Listed are 7 point defects in crystals that contain sulfur with their maximum shift of a host atom and gap between filled and empty levels, as calculated with PBE+D4 in CP2K.

| crystal | crystal structure | defect | max. shift of a host atom (Å) | gap between filled and empty levels (eV) |
|---|---|---|---|---|
| RbLuS2 | R-3m | S interstitial, cell of 29 atoms | 1.02 | 2.32 |
| Cd5HgTe3S3 | Pm | Cd vacancy (site 2 of 5), cell of 23 atoms | 1.26 | 0.35 |
| Cd8Te6SeS | Pmm2 | Te vacancy (site 3 of 3), cell of 31 atoms | 0.94 | 1.21 |
| InSb3S6 | R3m | S vacancy (site 1 of 6), cell of 29 atoms | 0.15 | 0.32 |
| Cd2SeS | P4/mmm | Se vacancy, cell of 31 atoms | 0.09 | 0.00 |
| Cd4Te2SeS | R3m | S-on-Se antisite, cell of 32 atoms | 0.11 | 0.05 |
| Cd2TeS | R3m | H interstitial, cell of 29 atoms | 0.63 | 0.00 |

A larger gap between filled and empty levels tends to go with a larger maximum shift of a host atom. The tendency does not hold for the S-on-Se antisite in Cd4Te2SeS and the H interstitial in Cd2TeS: the gap between filled and empty levels of the S-on-Se antisite in Cd4Te2SeS is larger (0.05 eV against 0.00 eV), while its maximum shift of a host atom is smaller (0.11 Å against 0.63 Å).